I ran r2SCANh calculations in VASP 6.6.1 on 10 crystals of three elements, and the table below collects their mean nearest-neighbour distance and band gap. Mean atomic masses come from the chemical formulas and are not part of the computed results.

```
crystal	mean atomic mass (u)	mean nearest-neighbour distance (Å)	band gap (eV)
NbRuBi (half-Heusler)	134	2.708	1.2
NbRuSb (half-Heusler)	105	2.659	1.1
NbRuAs (half-Heusler)	90	2.561	1.1
Mg3CdTe4 (P-43m)	87	2.797	2.9
Ga3SbAs2 (I-4m2)	80	2.497	0.9
NbRuP (half-Heusler)	75	2.512	1.0
Mg3BeTe4 (P-43m)	74	2.606	3.4
NaGaSe2 (I-42d)	63	2.524	3.0
CeSnO4 (P4/mmm)	54	2.247	2.0
LiBS2 (I-42d)	20	2.054	3.4
```

Of all entries, Mg3CdTe4 shows the largest mean nearest-neighbour distance, 2.797 Å. At the other end is LiBS2, with 2.054 Å. Crystals with a higher mean atomic mass mostly have a larger mean nearest-neighbour distance as well, though not in every case. NbRuSb and Mg3CdTe4 do not fit the tendency. With 105 u against 87 u, NbRuSb has the higher mean atomic mass, while its mean nearest-neighbour distance of 2.659 Å is smaller than the 2.797 Å of Mg3CdTe4.